15 silver-doped crystals are listed below with their distance to the site's neighbours and substitution energy. All values were calculated with r2SCAN in VASP.

```
crystal    crystal structure                      defect  mean distance to neighbours (Å)  substitution energy (eV)
AlCuO2              P6_3/mmc  Ag-doped, cell of 32 atoms                            2.020                      0.62
Ba2CuHgO4             P4/mmm  Ag-doped, cell of 32 atoms                            2.093                      1.31
MnAl2O4               spinel  Ag-doped, cell of 56 atoms                            2.142                      4.73
K2NaAlF6               Fm-3m  Ag-doped, cell of 40 atoms                            2.305                      4.49
MoN                 P6_3/mmc  Ag-doped, cell of 32 atoms                            2.329                      4.19
MgCuO2                P2_1/m  Ag-doped, cell of 32 atoms                            2.369                      1.12
SrF2                fluorite  Ag-doped, cell of 24 atoms                            2.425                      9.45
PtS                 P4_2/mmc  Ag-doped, cell of 32 atoms                            2.445                      1.30
Cu2ZnSnS4              I-42m  Ag-doped, cell of 32 atoms                            2.487                      1.63
Cu2HgSnS4              I-42m  Ag-doped, cell of 32 atoms                            2.518                      0.06
Pd2Si           antifluorite  Ag-doped, cell of 24 atoms                            2.539                      1.65
MgHfB4                  Pmmm  Ag-doped, cell of 24 atoms                            2.558                      2.48
TiSnO3                  P4mm  Ag-doped, cell of 30 atoms                            2.566                      1.91
RuSi               CsCl type  Ag-doped, cell of 32 atoms                            2.603                      4.19
YIr2             cubic Laves  Ag-doped, cell of 24 atoms                            2.721                      1.25
```

Ag-doped AlCuO2 sits at the bottom in distance to the site's neighbours with 2.020 Å. Ag-doped YIr2 sits at the top with 2.721 Å. The distance to the site's neighbours and the substitution energy show no consistent connection here. The mean distance to the site's neighbours is 2.156 Å among the 3 crystals that contain aluminium and 2.471 Å among the others.

Neutral defects only. The reference for exchanged atoms is the pure elements.